Substitution energy and maximum gap near the Fermi level of point defects in crystals that contain niobium from calculation

Here you find 9 point defects in crystals that contain niobium with their substitution energy and maximum gap near the Fermi level, each calculated with LDA in VASP.

| crystal | crystal structure | defect | substitution energy (eV) | max. gap near the Fermi level (eV) |
|---|---|---|---|---|
| TaNbO5 | Pm | N-doped, cell of 28 atoms | 5.488 | 0.988 |
| ScNbCo2Sb2 | R3m | Hf-doped, cell of 24 atoms | 0.918 | 1.003 |
| Ti2NbVO8 | Cm | Pb-doped, cell of 36 atoms | 5.820 | 1.150 |
| NbAlO4 | Cmmm | F-doped, cell of 24 atoms | −0.174 | 1.206 |
| K2TaNbO6 | P4/mmm | Zr-doped, cell of 40 atoms | 1.119 | 1.533 |
| NaNbO3 | R3c | Ta-doped, cell of 40 atoms | −0.558 | 2.671 |
| Ba2ScNbO6 | Fm-3m | K-doped, cell of 30 atoms | 4.389 | 2.727 |
| LaYNb2O8 | C2 | Mo-doped, cell of 24 atoms | 3.300 | 2.742 |
| Mg2NbAlO6 | R3 | Ge-doped, cell of 40 atoms | 5.010 | 3.498 |

The substitution energy ranges from −0.558 eV for Ta-doped NaNbO3 up to 5.820 eV for Pb-doped Ti2NbVO8. If you sort by maximum gap near the Fermi level, the substitution energies come out with no clear pattern. The maximum gap near the Fermi level is 0.988 eV for N-doped TaNbO5 and 1.003 eV for Hf-doped ScNbCo2Sb2, almost equal. The substitution energy, however, is 5.488 eV for N-doped TaNbO5 and 0.918 eV for Hf-doped ScNbCo2Sb2.

Each defect carries no charge. Atoms that enter or leave the crystal come from or go to the pure elements.